**Crystals of space group P4mm that contain germanium: lattice parameter a, density and formation energy**

For 12 crystals of space group P4mm that contain germanium, we worked out the lattice parameter a, density and formation energy. The method was LDA, and the program was SIESTA. The table shows the values. The column with the mean atomic mass needs no calculation. The formula is enough to find it.

```
crystal     a (Å)  density (g/cm³)  mean atomic mass (u)  formation energy (eV/atom)
Ge4SnTe4Se   3.71             6.05                  99.9                      0.0923
GeSnO2       3.69             6.12                  55.8                     −1.3960
Li2Be2GeS    3.64             2.85                  22.8                     −0.4937
GeSnBr2O2    3.64             6.09                  63.9                     −1.2670
GeSnCl2O2    3.59             5.16                  49.0                     −1.3060
MgGeO3       3.46             4.36                  29.0                     −2.1843
TaSiGe       3.28            10.49                  93.9                     −0.3571
WSiGe        3.24            11.29                  94.9                     −0.1936
MoSiGe       3.23             7.84                  65.6                     −0.3805
CoPdSiGe     3.21             8.54                  66.5                     −0.3589
VSiGe        3.16             6.36                  50.6                     −0.3372
CoRuSiGe     3.09             8.67                  65.2                     −0.2472
```

Crystals with a higher formation energy mostly have a higher mean atomic mass as well. This is a trend, not a strict rule. Compare Li2Be2GeS with GeSnO2. The formation energy is higher for Li2Be2GeS (−0.4937 eV/atom) than for GeSnO2 (−1.3960 eV/atom). But the mean atomic mass of Li2Be2GeS (22.8 u) is lower than that of GeSnO2 (55.8 u). 4 crystals in the table contain oxygen. Their mean formation energy is −1.5383 eV/atom. The other crystals have a mean formation energy of −0.2845 eV/atom. The formation energy is highest for Ge4SnTe4Se, at 0.0923 eV/atom. It is lowest for MgGeO3, at −2.1843 eV/atom.

Some of these crystals exist only on paper. The calculations do not show whether all of them can be made.